Listed here are 14 crystals of three elements with their static permittivity and bulk modulus, as calculated with r2SCAN in the unnamed code.

| crystal | static relative permittivity | bulk modulus (GPa) |
|---|---|---|
| Mg6TeSe5 (P3m1) | 6.9 | 46.8 |
| ThRb2F6 (P-62m) | 7.7 | 47.4 |
| Zn2TeSe (P-4m2) | 10.2 | 56.5 |
| ZnBe3Se4 (P-43m) | 8.1 | 75.7 |
| InAgS2 (R-3m) | 10.0 | 76.4 |
| Al3As2P (P3m1) | 10.0 | 80.5 |
| Al2AsP (R3m) | 9.9 | 82.8 |
| SrCaO2 (P4/mmm) | 24.6 | 103.2 |
| InAlN2 (P3m1) | 10.1 | 167.8 |
| HfSiC2 (P6_3mc) | 16.8 | 172.7 |
| GaCuO2 (R-3m) | 9.8 | 174.8 |
| ZrZnN2 (P3m1) | 36.5 | 193.2 |
| ZrGeO4 (I4_1/a) | 17.1 | 228.2 |
| SiGeO4 (Cmmm) | 11.8 | 282.6 |

A higher static permittivity mostly goes with a higher bulk modulus in this table. The tendency does not hold for Zn2TeSe and GaCuO2: with 10.2 the static permittivity of Zn2TeSe is higher than the 9.8 of GaCuO2, while the bulk modulus of Zn2TeSe, 56.5 GPa, is lower than that of GaCuO2, 174.8 GPa.